Computed lattice parameter a and maximum zone-centre phonon frequency without LO shift of crystals with the Heusler structure

Below you will find 10 crystals with the Heusler structure with their lattice parameter a and maximum zone-centre phonon frequency without LO shift, all of them computed with MACE-MPA-0 in MACE.

<table>
<tr><th>crystal</th><th>a (Å)</th><th>max. phonon at Γ, no LO shift (cm⁻¹)</th></tr>
<tr><td>LiCo2Ge</td><td>5.6352</td><td>420</td></tr>
<tr><td>FeNi2Rh</td><td>5.8351</td><td>196</td></tr>
<tr><td>AlCo2Ru</td><td>5.8500</td><td>280</td></tr>
<tr><td>FeRu2Si</td><td>5.9183</td><td>293</td></tr>
<tr><td>TaAl2Ni</td><td>6.1041</td><td>296</td></tr>
<tr><td>VCd2Rh</td><td>6.5435</td><td>173</td></tr>
<tr><td>Cd2RhW</td><td>6.5492</td><td>163</td></tr>
<tr><td>LiAg2Sb</td><td>6.7383</td><td>239</td></tr>
<tr><td>Cd2AgAu</td><td>6.7631</td><td>117</td></tr>
<tr><td>LiIn2Sn</td><td>7.4266</td><td>163</td></tr>
</table>

The lattice parameter a and the maximum zone-centre phonon frequency without LO shift mostly move in opposite directions here: when the lattice parameter a is larger, the maximum zone-centre phonon frequency without LO shift tends to be lower. This does not hold for TaAl2Ni and FeNi2Rh. Although TaAl2Ni has a larger lattice parameter a, 6.1041 Å against 5.8351 Å, its maximum zone-centre phonon frequency without LO shift of 296 cm⁻¹ is higher than the 196 cm⁻¹ of FeNi2Rh. Compare LiAg2Sb and Cd2AgAu. Their lattice parameters a are 6.7383 Å and 6.7631 Å, nearly equal, but their maximum zone-centre phonon frequencies without LO shift are 239 cm⁻¹ and 117 cm⁻¹. The 3 crystals that contain cadmium have a mean maximum zone-centre phonon frequency without LO shift of 151 cm⁻¹, the others one of 270 cm⁻¹.